**Density of states near the Fermi level and maximum atomic spin moment for a set of films with (11-20) faces**

This table gives calculated density of states near the Fermi level and maximum atomic spin moment for 9 films with (11-20) faces. The method is PBE, and the calculations were done in SIESTA 5.4.2.

| crystal | crystal structure | film | DOS within 0.2 eV of the Fermi level (states/eV per atom) | max. spin moment of an atom (μB) |
|---|---|---|---|---|
| CrNiTeSe(11-20) | – | 8 Å, Se at the surface | 0.724 | 3.33 |
| NaFeO2(11-20) | R-3m | 4.6 Å | 0.388 | 3.30 |
| FeCuSe2(11-20) | P3m1 | 3.9 Å | 1.217 | 3.22 |
| TaFeN2(11-20) | P-6m2 | 4.4 Å | 0.608 | 3.17 |
| FeCoNi(11-20) | P3m1 | 10.0 Å | 0.922 | 2.88 |
| CoRh(11-20) | R-3m | 5.3 Å | 1.255 | 2.09 |
| TiIn(11-20) | WC type | 7.7 Å | 1.170 | 0.94 |
| NiPt(11-20) | R-3m | 5.4 Å | 1.884 | 0.94 |
| NiAg(11-20) | WC type | 8.2 Å | 1.222 | 0.57 |

The density of states near the Fermi level mostly runs against the maximum atomic spin moment. A larger maximum atomic spin moment usually comes with a lower density of states near the Fermi level. Not every crystal fits. FeCuSe2(11-20) has the larger maximum atomic spin moment (3.22 μB, against 2.88 μB for FeCoNi(11-20)) but the higher density of states near the Fermi level (1.217 states/eV per atom, against 0.922 states/eV per atom). FeCuSe2(11-20) and TaFeN2(11-20) have nearly the same maximum atomic spin moment, 3.22 μB and 3.17 μB, but clearly different densities of states near the Fermi level: 1.217 states/eV per atom and 0.608 states/eV per atom. Taken as a group, the 4 crystals that contain iron have a mean density of states near the Fermi level of 0.784 states/eV per atom. The remaining crystals have a mean of 1.251 states/eV per atom.